**Calculated band gaps of crystals that contain thallium**

The table lists the band gaps of 15 crystals that contain thallium, as calculated with mBJ in VASP. The structures used had been relaxed beforehand with PBEsol. No calculation is involved in the mean atomic mass, which is given by the formula of each crystal.

```
crystal,structure,mean atomic mass (u),band gap (eV)
GaInTl2Se4,I-42m,114,1.06
YTlS2,R-3m,89,2.10
TlHClF,Ima2,65,4.08
Tl2SnSe3,P-1,127,1.00
InTl2I3,Cmmm,151,1.33
Tl2S,P6_3/mmc,147,0.39
TlCuSn2P4,I-4,79,0.43
NaTlH2O2,Pm,44,3.20
RbTlAu2O4,Amm2,93,2.27
CsTlP2S6,Imm2,59,2.58
LuTlTe2,I4/mcm,159,1.31
Ti2TlSbO6,Amm2,52,1.79
NbTlO4,Cmmm,60,2.40
GaTlAsP,Pmm2,95,0.24
Hf2TlSbO6,Amm2,78,3.58
```

With 4.08 eV, the band gap of TlHClF is the largest in the table. That of GaTlAsP, 0.24 eV, is the smallest. In most cases, the mean atomic mass is lower where the band gap is larger. An exception is formed by LuTlTe2 and GaTlAsP: LuTlTe2 has the larger band gap (1.31 eV against 0.24 eV), yet its mean atomic mass is higher (159 u against 95 u). The 5 crystals that contain oxygen have a mean band gap of 2.65 eV, against 1.45 eV for the remaining ones.

Calculations of this kind do not show whether all of these crystals can be made, and some of them exist only on paper.